Values of work function and density of states near the Fermi level calculated for films that contain platinum

The table lists the work function and density of states near the Fermi level of 10 films that contain platinum, calculated with PBE in GPAW.

| crystal | crystal structure | film | work function (eV) | DOS within 0.2 eV of the Fermi level (states/eV per atom) |
|---|---|---|---|---|
| TiPt(100) | Pmma | 6.9 Å | 4.086 | 1.254 |
| PtAs2(10-11) | P-3m1 | 15.7 Å | 4.721 | 0.475 |
| Pt2SiGe(100) | – | 8 Å, Ge at the surface | 4.916 | 0.286 |
| Ni5Pt(100) | Cmmm | 7.2 Å | 4.978 | 1.706 |
| AuPtSn8(010) | – | 12 Å, Sn at the surface | 4.029 | 0.457 |
| AlPt2Ge3(100) | – | 12 Å, Al at the surface | 4.291 | 0.522 |
| Ni2PtSi3(111) | – | 13 Å, Pt at the surface | 5.044 | 0.372 |
| PdPtSn2(010) | – | 8 Å, Pt at the surface | 4.393 | 0.505 |
| PtRu3(10-10) | – | 9 Å, Pt at the surface | 5.363 | 1.369 |
| Pt2Ge3Pb(100) | – | 12 Å, Pb at the surface | 4.143 | 0.529 |

No crystal in the table exceeds Ni5Pt(100) in density of states near the Fermi level, at 1.706 states/eV per atom, and none falls below Pt2SiGe(100), at 0.286 states/eV per atom. No consistent trend links the density of states near the Fermi level to the work function here.